Calculated values of Drude plasma energy and product of resistivity and mean free path for 10 crystals of two elements follow. Method: revPBE. Program: FLEUR. Before these calculations, each structure was relaxed with PBEsol. Unlike the other columns, the mean atomic mass follows directly from the formula.

| crystal | mean atomic mass (u) | Drude plasma energy (eV) | resistivity × mean free path (×10⁻¹⁶ Ω m²) |
|---|---|---|---|
| YAs (rock salt) | 82 | 2.43 | 59.54 |
| TiOs (CsCl type) | 119 | 4.60 | 18.46 |
| AlRh (CsCl type) | 65 | 4.93 | 16.94 |
| TiRu (CsCl type) | 74 | 4.95 | 14.58 |
| YRh (CsCl type) | 96 | 4.40 | 14.38 |
| ScAg (CsCl type) | 76 | 5.01 | 10.27 |
| LaAg (CsCl type) | 123 | 5.19 | 10.22 |
| CuPd (CsCl type) | 85 | 5.96 | 8.78 |
| TiAl (WC type) | 37 | 4.69 | 7.81 |
| TiMo (CsCl type) | 72 | 8.64 | 3.65 |

Where the Drude plasma energy is higher, the product of resistivity and mean free path is usually smaller. ScAg has a higher Drude plasma energy than TiAl (5.01 eV against 4.69 eV). Its product of resistivity and mean free path is nevertheless larger: 10.27 ×10⁻¹⁶ Ω m² against 7.81 ×10⁻¹⁶ Ω m². Likewise, AlRh has a higher Drude plasma energy than YRh (4.93 eV, 4.40 eV), and still its product of resistivity and mean free path of 16.94 ×10⁻¹⁶ Ω m² is larger than the 14.38 ×10⁻¹⁶ Ω m² found for YRh. For TiMo the Drude plasma energy is 8.64 eV, the highest Drude plasma energy listed. For YAs it is 2.43 eV, the lowest Drude plasma energy listed.